Calculated mean nearest-neighbour distance and surface energy of films with (001) faces

This table lists 9 films with (001) faces together with their mean nearest-neighbour distance and surface energy, each computed with MACE-MPA-0 as implemented in MACE.

| crystal | crystal structure | film | mean nearest-neighbour distance (Å) | surface energy (J/m²) |
|---|---|---|---|---|
| Al2O3(001) | C2/m | 10.9 Å | 1.781 | 1.347 |
| MgTi2O5(001) | Cmcm | 15.2 Å | 1.873 | 1.112 |
| NbC(001) | rock salt | 11.2 Å | 2.181 | 1.560 |
| NiSi(001) | P2_13 | 6.7 Å | 2.329 | 1.247 |
| BiS2(001) | C2/m | 4.4 Å | 2.421 | 0.102 |
| TiSi(001) | Pnma | 9.9 Å | 2.456 | 2.359 |
| Ni(001) | fcc | 8.7 Å | 2.472 | 3.281 |
| V4Pd5(001) | I4/mmm | 3.7 Å | 2.508 | 1.699 |
| LaAs(001) | rock salt | 15.3 Å | 3.046 | 0.569 |

The mean nearest-neighbour distance and the surface energy do not appear to be related in any systematic way here. The highest surface energy in the table belongs to Ni(001) (3.281 J/m²), and the lowest to BiS2(001) (0.102 J/m²). Comparing BiS2(001) with TiSi(001), the mean nearest-neighbour distance is almost unchanged (2.421 Å and 2.456 Å), yet the surface energy separates them clearly, with 0.102 J/m² and 2.359 J/m².